# Calculated mean nearest-neighbour distance, band gap and density of crystals of space group P3

This table holds 14 crystals of space group P3. For each one it gives the mean nearest-neighbour distance, band gap and density, as calculated with PBEsol in VASP.

\begin{tabular}{lrrr}
\hline
crystal & mean nearest-neighbour distance (Å) & band gap (eV) & density (g/cm³) \\
\hline
HfSi2GeO8 & 1.66 & 4.6 & 3.21 \\
SrLi2MgAsPO8 & 1.78 & 4.3 & 3.83 \\
CaLi2MgAsPO8 & 1.76 & 4.3 & 3.40 \\
BaLi2MgAsPO8 & 1.80 & 4.3 & 4.19 \\
ScGaIn4N6 & 2.06 & 0.9 & 6.27 \\
ZrHf2W3N6 & 2.11 & 0.0 & 13.24 \\
Na2PBrO8 & 1.69 & 0.0 & 1.46 \\
Hf3Ta3C2N & 2.19 & 0.0 & 14.33 \\
Na2PF & 2.18 & 0.0 & 2.14 \\
Ni3SeS & 2.26 & 0.0 & 6.96 \\
Hf3Ru3BiAs2 & 2.60 & 0.0 & 12.97 \\
Hf4Ta5MoSi6 & 2.62 & 0.0 & 11.91 \\
Ta3NbCr2N6 & 2.01 & 0.0 & 10.81 \\
Ta3W3C2N & 2.11 & 0.0 & 16.30 \\
\hline
\end{tabular}

Crystals with a larger mean nearest-neighbour distance mostly have a smaller band gap. There are exceptions. Compare ScGaIn4N6 and Na2PBrO8: mean nearest-neighbour distance 2.06 Å and 1.69 Å, band gap 0.9 eV and 0.0 eV. Here the crystal with the larger mean nearest-neighbour distance has the larger band gap, against the trend. The mean nearest-neighbour distance is almost equal for HfSi2GeO8 (1.66 Å) and Na2PBrO8 (1.69 Å). The band gap is not: 4.6 eV for HfSi2GeO8, 0.0 eV for Na2PBrO8. The calculations say nothing about whether each crystal can be made. Some of them exist only on paper.